**Calculated defect formation energy and maximum shift of a host atom for point defects in crystals that contain indium**

Listed here are 9 point defects in crystals that contain indium together with their defect formation energy and maximum shift of a host atom, which were obtained from MACE-MPA-0 calculations in MACE.

| crystal | crystal structure | defect | defect formation energy (eV) | max. shift of a host atom (Å) |
|---|---|---|---|---|
| Sc2GaIn2N5 | R3m | Ga-on-In antisite (site 2 of 2), cell of 30 atoms | -0.41 | 0.11 |
| GaIn3As2P2 | Pm | In-on-Ga antisite, cell of 32 atoms | 0.07 | 0.13 |
| Ga7InN8 | P3m1 | In-on-Ga antisite (site 7 of 7), cell of 48 atoms | 1.28 | 0.16 |
| InBiBr6 | – | Bi-on-In antisite, sheet, cell of 32 atoms | 0.17 | 0.17 |
| GaInP2 | R-3m | In vacancy, cell of 27 atoms | 1.56 | 0.18 |
| Al3Ga2InN6 | P3m1 | In-on-Al antisite (site 1 of 3), cell of 36 atoms | 3.07 | 0.22 |
| Al2In3Sb2As3 | R3m | In interstitial, cell of 31 atoms | 1.72 | 0.26 |
| GaIn2P3 | P3m1 | P vacancy (site 6 of 6), cell of 35 atoms | 2.64 | 0.60 |
| Ga4In2As3N3 | P3m1 | Ga vacancy (site 4 of 4), cell of 35 atoms | 1.88 | 0.67 |

At the upper end of the range of defect formation energy lies the In-on-Al antisite in Al3Ga2InN6 with 3.07 eV, and at the lower end the Ga-on-In antisite in Sc2GaIn2N5 with -0.41 eV. Crystals with a larger maximum shift of a host atom tend to have a higher defect formation energy as well. An exception is the Ga vacancy in Ga4In2As3N3: its maximum shift of a host atom (0.67 Å) is larger than that of the In-on-Al antisite in Al3Ga2InN6 (0.22 Å), yet its defect formation energy, 1.88 eV, is lower than that of the In-on-Al antisite in Al3Ga2InN6 (3.07 eV).